**Films with (110) faces: calculated ionisation energy and band gap**

For 16 films with (110) faces, the ionisation energy and band gap were calculated with MS2 using VASP, and the values are given below. The crystal structures had been relaxed with PBEsol before these calculations were made.

<table>
<tr><th>crystal</th><th>crystal structure</th><th>film</th><th>ionisation energy (eV)</th><th>band gap (eV)</th></tr>
<tr><td>NaHO(110)</td><td>P2_1/m</td><td>9.4 Å</td><td>4.4</td><td>3.214</td></tr>
<tr><td>SiS2(110)</td><td>I-42d</td><td>11.4 Å</td><td>7.0</td><td>2.785</td></tr>
<tr><td>CdSe(110)</td><td>zinc blende</td><td>12.9 Å</td><td>5.8</td><td>1.481</td></tr>
<tr><td>CuCl(110)</td><td>–</td><td>9 Å, Cl at the surface</td><td>5.2</td><td>1.283</td></tr>
<tr><td>Cu5Br2Cl3(110)</td><td>–</td><td>9 Å, Br at the surface</td><td>5.2</td><td>1.248</td></tr>
<tr><td>SiGe(110)</td><td>zinc blende</td><td>17.7 Å, H-capped</td><td>4.7</td><td>1.205</td></tr>
<tr><td>Sc3AlInN5(110)</td><td>I4mm</td><td>8.9 Å</td><td>3.9</td><td>1.031</td></tr>
<tr><td>Cu5I2Cl3(110)</td><td>–</td><td>9 Å, I at the surface</td><td>4.7</td><td>0.984</td></tr>
<tr><td>BN(110)</td><td>zinc blende</td><td>3.8 Å</td><td>6.4</td><td>0.897</td></tr>
<tr><td>Cu5Cl3F2(110)</td><td>–</td><td>9 Å, F at the surface</td><td>4.7</td><td>0.743</td></tr>
<tr><td>GePbSeS(110)</td><td>Pmn2_1</td><td>7.6 Å</td><td>4.3</td><td>0.742</td></tr>
<tr><td>InCuSe2(110)</td><td>I-42d</td><td>6.1 Å</td><td>5.2</td><td>0.698</td></tr>
<tr><td>CdGeAs2(110)</td><td>I-42d</td><td>8.4 Å</td><td>5.1</td><td>0.695</td></tr>
<tr><td>BC2N(110)</td><td>P222_1</td><td>12.8 Å</td><td>5.6</td><td>0.636</td></tr>
<tr><td>AlAs(110)</td><td>zinc blende</td><td>6.0 Å</td><td>5.6</td><td>0.489</td></tr>
<tr><td>RuS2(110)</td><td>Pa-3</td><td>7.9 Å</td><td>4.9</td><td>0.362</td></tr>
</table>

The lowest ionisation energy was calculated for Sc3AlInN5(110) and the highest for SiS2(110), with values of 3.9 eV and 7.0 eV respectively. The values show no evident connection between the band gap and the ionisation energy.